### Calculated maximum gap near the Fermi level and maximum atomic spin moment of point defects in crystals that contain oxygen

We begin with a table of 6 point defects in crystals that contain oxygen and their maximum gap near the Fermi level and maximum atomic spin moment. The values come from calculations with HSE06@PBE, carried out in GPAW. These calculations start from structures that had been relaxed with r2SCAN+D3(BJ), not with the method used for the values themselves.

| crystal | crystal structure | defect | max. gap near the Fermi level (eV) | max. spin moment of an atom (μB) |
|---|---|---|---|---|
| As3H5O10 | P-1 | H vacancy (site 1 of 3), cell of 35 atoms | 3.07 | 0.42 |
| Mg2H2O3 | P-3m1 | N-doped, cell of 28 atoms | 2.27 | 0.28 |
| AsPO4 | Pnma | Ge-doped, cell of 48 atoms | 4.53 | 0.41 |
| Mg3H4O5 | P-3m1 | Sb-doped, cell of 48 atoms | 1.32 | 0.27 |
| ZrO2 | CdI2 type | 16.7% N | 2.57 | 0.27 |
| HgO | Pnma | P-doped, cell of 32 atoms | 1.08 | 0.21 |

Among the crystals in the table, Ge-doped AsPO4 has the largest maximum gap near the Fermi level (4.53 eV), and P-doped HgO has the smallest maximum gap near the Fermi level (1.08 eV). If we compare the maximum gap near the Fermi level with the maximum atomic spin moment, we see a general tendency for a larger maximum gap near the Fermi level to come with a larger maximum atomic spin moment. The tendency is not without exceptions. Compare Ge-doped AsPO4 with the H vacancy in As3H5O10: the maximum gap near the Fermi level of Ge-doped AsPO4, 4.53 eV, is larger than the 3.07 eV of the H vacancy in As3H5O10, and yet the maximum atomic spin moment of Ge-doped AsPO4, 0.41 μB, is smaller than that of the H vacancy in As3H5O10, 0.42 μB.